We computed the formation energy and net spin moment per atom of 9 crystals of space group P-6m2 with PBEsol in GPAW. The values are listed below. The mean atomic mass is given for reference. It depends only on the formula and was not computed.

```
crystal      formation energy (eV/atom)  net moment per atom (μB)  mean atomic mass (u)
Ca3TiAs2C                        −0.381                       0.2                 47.14
ZrFe6Si5Ge                       −0.546                       0.6                 49.18
TiMn6Al3As3                      −0.291                       0.9                 52.55
NbMnFe4                          −0.046                       1.4                 61.87
Fe3Ge2                           −0.126                       1.1                 62.56
Co3Mo                             0.170                       1.0                 68.19
Co3Pd                             0.084                       1.3                 70.80
Ti2Te2O                          −1.275                       0.2                 73.39
V2Te2S                           −0.437                       0.2                 77.83
```

The mean net spin moment per atom is 0.4 μB for the 3 crystals that contain titanium and 0.9 μB for all other entries. Looking down the table, one sees that the net spin moment per atom mostly follows the formation energy: crystals with a higher formation energy usually have a larger net spin moment per atom. Ca3TiAs2C is an exception to this trend: its formation energy is higher than that of ZrFe6Si5Ge (−0.381 eV/atom against −0.546 eV/atom), yet its net spin moment per atom is smaller (0.2 μB against 0.6 μB).